**Status of the ionisation energy, work function and electron affinity calculations for single layers that contain sulfur**

Below are the ionisation energy, work function and electron affinity for 7 single layers that contain sulfur. I obtained every value from PBE calculations run in Quantum ESPRESSO 7.5.

| crystal | ionisation energy (eV) | work function (eV) | electron affinity (eV) |
|---|---|---|---|
| TiSeS | 6.251 | 5.53 | 5.68 |
| ZrSnSe2S2 | 6.090 | 6.00 | 5.76 |
| NbCoS4 | 5.260 | 5.26 | 5.23 |
| Nb2WMoS8 | 5.861 | 6.00 | 5.82 |
| ZrMoS4 | 6.186 | 6.15 | 6.17 |
| VS2 | 5.973 | 5.51 | 5.86 |
| WMoTe2S2 | 4.904 | 4.84 | 3.67 |

I see a general tendency for a larger electron affinity to go with a larger work function. The trend fails for VS2 and ZrSnSe2S2. VS2 leads in electron affinity, 5.86 eV to 5.76 eV, and yet its work function of 5.51 eV is smaller than the 6.00 eV of ZrSnSe2S2. I find the largest work function for ZrMoS4, at 6.15 eV, and the smallest work function for WMoTe2S2, at 4.84 eV.